Calculations with PBE in GPAW 26.7.0 give the densities of states near the Fermi level of 10 crystals of space group Pm, collected in the table. All structures had been relaxed with r2SCAN prior to these calculations. The mean atomic mass is not a calculated result but follows from the chemical formula.

```
crystal,DOS within 0.2 eV of the Fermi level (states/eV per atom),mean atomic mass (u)
Ti3VSi2Ge2,0.534,49.50
Si3Ge2PbC2,0.048,57.59
TaSi3Ge2C2,0.322,54.31
ZrSi3Ge2C2,0.124,43.10
Ti4AlSi3,0.530,37.84
Si3Ge2SnC2,0.056,46.53
Zr2TiPtSi4,0.481,67.22
NbWCN,0.518,75.69
ZrTi3Si4,0.314,43.40
Ge5Sn3,0.109,89.91
```

The data give no clear link between the density of states near the Fermi level and the mean atomic mass. Averaged over the 4 crystals that contain titanium, the density of states near the Fermi level is 0.465 states/eV per atom. The remaining crystals average 0.196 states/eV per atom. The density of states near the Fermi level spans from 0.048 states/eV per atom for Si3Ge2PbC2 to 0.534 states/eV per atom for Ti3VSi2Ge2.